## Computed mean nearest-neighbour distance and surface energy across films that contain magnesium

So far, 7 films that contain magnesium have been calculated with PET-OMAD-S in UPET 0.3.1, and their mean nearest-neighbour distance and surface energy are listed in the table.

```
crystal,crystal structure,film,mean nearest-neighbour distance (Å),surface energy (J/m²)
SrMg(110),CsCl type,14.8 Å,3.506,0.40
MgPb3(11-20),P-6m2,3.5 Å,3.155,0.46
MgAg2(001),Cmcm,7.1 Å,2.829,0.89
MgCd3Te2S2(11-20),R3m,6.5 Å,2.562,0.31
Mg2C(110),antifluorite,3.8 Å,2.212,1.21
MgO(110),zinc blende,6.4 Å,1.915,1.44
MgZnO2(11-20),R3m,4.9 Å,1.888,1.27
```

At 1.44 J/m², the surface energy of MgO(110) is the highest in the set, while MgCd3Te2S2(11-20) comes lowest with 0.31 J/m². With some exceptions, the crystals whose surface energy is higher show a smaller mean nearest-neighbour distance. For MgPb3(11-20) and MgCd3Te2S2(11-20), things go the other way: MgPb3(11-20) leads in surface energy with 0.46 J/m² against 0.31 J/m², but its mean nearest-neighbour distance is larger, at 3.155 Å compared with 2.562 Å.